Table of change in volume per atom and distance to the site's neighbours for point defects in crystals that contain tin

Here we compare 13 point defects in crystals that contain tin. For each one the table gives the change in volume per atom and distance to the site's neighbours. The values come from PBEsol calculations in the unnamed plane-wave code.

| crystal | crystal structure | defect | change in volume (%) | mean distance to neighbours (Å) |
|---|---|---|---|---|
| BaSn2PbO6 | Amm2 | 8.33% F | 5.24 | 2.2735 |
| ZnAg2SnS4 | I-42m | Br-doped, cell of 32 atoms | 2.01 | 2.7818 |
| Si2Ge2SnC | P3m1 | Bi-doped, −2% biaxial strain in the (0001) plane, cell of 24 atoms | 1.82 | 2.5672 |
| Si3Sn | R3m | Sb-doped, cell of 32 atoms | 1.72 | 2.6813 |
| Sr4SnO6 | R-3c | Bi-doped, cell of 44 atoms | 1.71 | 2.2467 |
| SnO2 | Pbcn | Cd-doped, cell of 24 atoms | 1.57 | 2.1759 |
| PtSn3P2 | P1 | 25% Ge | 1.56 | 2.5901 |
| GeSn3O8 | C2/m | In-doped, cell of 48 atoms | 0.77 | 2.1298 |
| Ba5Sn3 | I4/mcm | In-doped, cell of 32 atoms | 0.59 | 3.7550 |
| Si3Ge3Sn2 | Cm | Al-doped, cell of 32 atoms | 0.51 | 2.4899 |
| AuSn | NiAs type | 6.25% Ga | 0.49 | 2.8418 |
| GeSn4Te4Se | Cm | Sb-doped, cell of 30 atoms | -0.41 | 3.1050 |
| Ga4SnSb2Te | I-42m | As-doped, cell of 32 atoms | -2.13 | 2.4915 |

We find no clear link between the distance to the site's neighbours and the change in volume per atom in these crystals. As-doped Ga4SnSb2Te shows the smallest change in volume per atom, -2.13 %. BaSn2PbO6 with 8.33% F shows the largest, 5.24 %. The 4 crystals that contain oxygen have a mean change in volume per atom of 2.32 %. The others have a mean of 0.68 %.